# Arsenic-doped crystals, calculated distance to the site's neighbours, substitution energy and change in volume per atom

The table lists distance to the site's neighbours, substitution energy and change in volume per atom for 12 arsenic-doped crystals, calculated with PET-OMat-S in UPET 0.3.1.

\begin{tabular}{lrrrrr}
\hline
crystal & crystal structure & defect & mean distance to neighbours (Å) & substitution energy (eV) & change in volume (\%) \\
\hline
CN & Pnnm & As-doped, cell of 32 atoms & 1.7709 & 5.98 & 7.06 \\
Li3PO4 & Pmn2\_1 & As-doped, cell of 32 atoms & 1.7222 & 4.00 & 2.30 \\
ZnAlNO & Pca2\_1 & As-doped, cell of 32 atoms & 2.3120 & 3.65 & 5.26 \\
BeCd3S4 & P-43m & As-doped, cell of 32 atoms & 2.2416 & 2.09 & 1.25 \\
CdSe & rock salt & As-doped, cell of 54 atoms & 2.8149 & 1.59 & -0.05 \\
CdPbTeSe & R3m & As-doped, +3\% biaxial strain in the (0001) plane, cell of 28 atoms & 2.8860 & 1.15 & -0.87 \\
W3MoSi8 & Cmmm & As-doped, cell of 36 atoms & 2.6615 & 1.14 & 0.61 \\
CdCu2SnTe2Se2 & Fmm2 & As-doped, cell of 32 atoms & 2.4948 & 0.57 & -1.55 \\
CdPt3 & Cu3Au type & As-doped, cell of 32 atoms & 2.8262 & 0.40 & -0.49 \\
Si4Ge5Pb & I-4m2 & As-doped, cell of 50 atoms & 2.4886 & 0.21 & 0.12 \\
Zr5Si3 & P6\_3/mcm & As-doped, cell of 32 atoms & 2.9603 & -0.60 & 0.00 \\
Li2MgSi & P-43m & As-doped, cell of 32 atoms & 2.9903 & -0.85 & 0.62 \\
\hline
\end{tabular}

The largest distance to the site's neighbours is found for As-doped Li2MgSi and the smallest distance to the site's neighbours for As-doped Li3PO4, at 2.9903 Å and 1.7222 Å. A higher substitution energy generally goes with a smaller distance to the site's neighbours in this set. An exception: the substitution energy of As-doped CdPbTeSe is higher than that of As-doped Si4Ge5Pb (1.15 eV against 0.21 eV), whereas its distance to the site's neighbours is larger (2.8860 Å against 2.4886 Å).

All defects are neutral. Their energies refer to exchange of atoms with the pure elements.